**The elastic constant C12, elastic constant C44 and elastic constant C13 of crystals of three elements**

Using PBEsol in the unnamed plane-wave code, we calculated the elastic constant C12, elastic constant C44 and elastic constant C13 of 10 crystals of three elements, and the results are collected in the table below.

```
crystal           C12 (GPa)  C44 (GPa)  C13 (GPa)
CdPbSe2 (P4/mmm)      58.81         18         26
Ca6SeS5 (P-62m)       39.69         37         26
Cu3AuSn4 (P-3m1)      82.66         52         57
TaGeC2 (R3m)         108.11         48         88
Ga3In2N5 (R3m)       102.37         59         88
GaIn5N6 (P31m)       109.93         53         91
LuGaO3 (R-3)         165.02         71        117
LaZrN2 (R-3m)         88.29        135        133
TaGaN2 (P3m1)        119.32         40        134
ZrNi6Si4 (P-6m2)     160.51        102        147
```

- The elastic constant C44 spans the range from 18 GPa for CdPbSe2 to 135 GPa for LaZrN2.
- As a loose trend, the elastic constant C44 is higher in those crystals whose elastic constant C13 is higher.
- The comparison of TaGaN2 with Ga3In2N5 goes against the trend. With 134 GPa to 88 GPa, TaGaN2 has the higher elastic constant C13, but with 40 GPa to 59 GPa, its elastic constant C44 is the lower of the two.
- With an elastic constant C13 of 133 GPa, LaZrN2 nearly matches TaGaN2 at 134 GPa, yet the two part company on elastic constant C44, with 135 GPa and 40 GPa.